This entry collects 10 point defects in crystals that contain oxygen. For each one I list the maximum atomic spin moment and maximum gap near the Fermi level, calculated in GPAW at the LDA level. Geometries: relaxed earlier with PBEsol, then kept fixed for these calculations.

\begin{tabular}{lrrrr}
\hline
crystal & crystal structure & defect & max. spin moment of an atom (μB) & max. gap near the Fermi level (eV) \\
\hline
Si2CO6 & C2 & 25\% B & 0.12 & 6.0 \\
Si2GeO6 & C2 & Ga-doped, cell of 36 atoms & 0.09 & 4.4 \\
GeC3O8 & C2 & Ga-doped, cell of 24 atoms & 0.10 & 4.2 \\
LaNbO4 & I4\_1/a & La vacancy, cell of 23 atoms & 0.27 & 3.7 \\
ZrHfO4 & C2/m & Hf vacancy, cell of 35 atoms & 0.46 & 3.2 \\
GaBO3 & R-3c & B vacancy, cell of 39 atoms & 0.51 & 3.1 \\
HfTiO4 & Pmc2\_1 & Hf vacancy, cell of 23 atoms & 0.60 & 2.1 \\
BaSr2Ti3O9 & P-3m1 & Ti vacancy (site 1 of 2), cell of 29 atoms & 0.36 & 1.9 \\
MgZn2O3 & I-4m2 & Zn vacancy, cell of 29 atoms & 0.18 & 1.7 \\
Na2NiO2 & Immm & 25\% Al, −0.5\% biaxial strain in the (100) plane & 0.57 & 0.3 \\
\hline
\end{tabular}

The maximum gap near the Fermi level and the maximum atomic spin moment tend to move in opposite directions in this table, although a few rows break the pattern. I note the Hf vacancy in ZrHfO4 as an exception. Against the Zn vacancy in MgZn2O3, it has the larger maximum gap near the Fermi level (3.2 eV against 1.7 eV), while its maximum atomic spin moment is larger (0.46 μB against 0.18 μB). The maximum atomic spin moment runs from 0.09 μB for Ga-doped Si2GeO6 up to 0.60 μB for the Hf vacancy in HfTiO4.